**Substitution energy and density of states near the Fermi level of point defects in crystals that contain niobium**

We calculated substitution energy and density of states near the Fermi level for 16 point defects in crystals that contain niobium with PBEsol, using the unnamed plane-wave code, and put the results in the table below.

| crystal | crystal structure | defect | substitution energy (eV) | DOS within 0.4 eV of the Fermi level (states/eV per atom) |
|---|---|---|---|---|
| TiNb2N3 | Cmcm | Bi-doped, cell of 24 atoms | 7.77 | 0.345 |
| NbN | NiAs type | Zn-doped, cell of 36 atoms | 3.41 | 0.269 |
| NbPt2Si3 | Pmc2_1 | Ti-doped, cell of 24 atoms | 0.09 | 0.348 |
| NbAlCo2 | Heusler | Ge-doped, cell of 32 atoms | 0.57 | 0.555 |
| TaNbC2 | Pmma | Pb-doped, cell of 32 atoms | 7.88 | 0.406 |
| HfNbC2 | P4/mmm | Ti-doped, cell of 32 atoms | 0.17 | 0.281 |
| TaNbN2 | P-6 | P-doped, cell of 36 atoms | 3.95 | 0.149 |
| TiNb2Mo3 | P4/mmm | Cr-doped, cell of 24 atoms | 0.56 | 0.962 |
| NbAlRu2 | Heusler | Ge-doped, cell of 32 atoms | 0.84 | 0.260 |
| NbW2Mo2C5 | P3m1 | Mn-doped, cell of 40 atoms | 0.87 | 0.297 |
| NbAsP | C2/m | O-doped, cell of 36 atoms | -0.41 | 0.215 |
| Nb2Cu3O8 | P-1 | W-doped, cell of 26 atoms | 1.00 | 0.279 |
| NbW2S6 | – | Cl-doped, sheet, cell of 45 atoms | -0.32 | 0.314 |
| Nb3Ir | Pm-3n | Au-doped, cell of 32 atoms | 1.19 | 0.803 |
| Ta2Nb2C3 | R3m | V-doped, cell of 28 atoms | 0.37 | 0.384 |
| NbCr2 | cubic Laves | Sb-doped, cell of 24 atoms | -0.04 | 1.019 |

There's no obvious trend connecting density of states near the Fermi level with substitution energy in these data. The density of states near the Fermi level of Bi-doped TiNb2N3 is 0.345 states/eV per atom, that of Ti-doped NbPt2Si3 is 0.348 states/eV per atom, so hardly any difference. Their substitution energy, though, is 7.77 eV versus 0.09 eV. Of all the crystals listed, Sb-doped NbCr2 comes out with the highest density of states near the Fermi level, 1.019 states/eV per atom, while P-doped TaNbN2 has the lowest, 0.149 states/eV per atom. We treat the defects as neutral, with energies for atoms exchanged with the pure elements.